## Calculated density and mean nearest-neighbour distance of crystals that contain magnesium

For 19 crystals that contain magnesium, we calculated the density and mean nearest-neighbour distance with PET-OMAD-S as implemented in UPET 0.3.1.

| crystal | density (g/cm³) | mean nearest-neighbour distance (Å) |
|---|---|---|
| LiMgP (half-Heusler) | 1.9 | 2.5845 |
| Mg5Al3 (Amm2) | 2.1 | 2.9763 |
| Mg2PBr (P-6m2) | 2.7 | 2.6394 |
| MgBe2N2 (P-3m1) | 3.1 | 1.8507 |
| Mg2TiO4 (spinel) | 3.6 | 1.9060 |
| Mg2ZnGeS4 (P4mm) | 3.8 | 2.5583 |
| Mg2CdSbCl3 (P4/mmm) | 3.8 | 2.7157 |
| Mg2ZnTe2S (P3m1) | 4.0 | 2.5748 |
| MgCd2S3 (I-4m2) | 4.0 | 2.4848 |
| MgSn2O3 (P3m1) | 4.5 | 2.0997 |
| MgZn2Se3 (I-4m2) | 4.6 | 2.4672 |
| MgSnN2 (R3m) | 5.0 | 2.0481 |
| LuMg2B6 (Cmmm) | 5.3 | 2.0221 |
| MgGeTe3 (Pm) | 5.5 | 2.8080 |
| MgNiAs (half-Heusler) | 5.6 | 2.4803 |
| MgNi3B (Pm-3m) | 6.3 | 2.0681 |
| MgHg2Te2Se (I-4m2) | 6.5 | 2.7299 |
| MgPb2SeS2 (P3m1) | 6.8 | 2.8044 |
| MgAg2 (Immm) | 7.7 | 2.8467 |

The mean nearest-neighbour distance is largest for Mg5Al3 and smallest for MgBe2N2. For these crystals, knowing the mean nearest-neighbour distance says little about the density.